For 9 crystals that contain hydrogen, we calculated the minimum direct gaps with HSE06, using VASP. The results are collected in the table below. The geometries were taken from a preceding relaxation with r2SCAN. The mean atomic mass is given for reference and follows from the formula, not from the calculations.

| crystal | structure | mean atomic mass (u) | minimum direct gap (eV) |
|---|---|---|---|
| MgH2 | Pbcn | 8.8 | 4.893 |
| KYMgH6 | P3m1 | 17.6 | 3.268 |
| MnHO2 | P2_1/c | 22.0 | 3.336 |
| LaH3 | Fm-3m | 35.5 | 0.434 |
| SrGaSiH | P3m1 | 46.6 | 1.759 |
| BaPH | R3m | 56.4 | 1.994 |
| IrHS2 | R3m | 64.3 | 2.685 |
| SrSbH | R3m | 70.1 | 2.153 |
| PbHBrO | Pnma | 76.0 | 4.178 |

The minimum direct gap ranges from 0.434 eV for LaH3 to 4.893 eV for MgH2. The data give no clear sign that the minimum direct gap depends on the mean atomic mass. It should be kept in mind that these calculations do not establish whether every crystal listed can be made. Some exist only on paper.